Summary of change in volume per atom, distance to the site's neighbours and substitution energy for phosphorus-doped crystals

For 8 phosphorus-doped crystals, the change in volume per atom, distance to the site's neighbours and substitution energy were calculated with MACE-MPA-0, using MACE 0.3.16, and are summarised in the table.

```
crystal    crystal structure                     defect  change in volume (%)  mean distance to neighbours (Å)  substitution energy (eV)
VTl3Se4                I-43m  P-doped, cell of 32 atoms                -0.888                            2.196                       1.8
HfTaNb4N6               Amm2  P-doped, cell of 24 atoms                 3.510                            2.371                       2.8
SiC              zinc blende  P-doped, cell of 32 atoms                -0.471                            1.831                       1.3
TiO2                    Pnma  P-doped, cell of 24 atoms                 6.322                            2.324                       6.5
Ti2C                I4_1/amd  P-doped, cell of 24 atoms                 3.139                            2.313                       0.7
Si3C                    P3m1  P-doped, cell of 36 atoms                 4.637                            2.329                      -0.7
NiS2                    Pa-3  P-doped, cell of 24 atoms                -0.083                            2.277                      -0.4
Si3Ge                  P-4m2  P-doped, cell of 32 atoms                -1.235                            2.349                      -0.1
```

For the crystals listed, the substitution energy shows no clear dependence on the change in volume per atom. Only neutral defects are considered. Atoms are taken to be exchanged with the pure elements.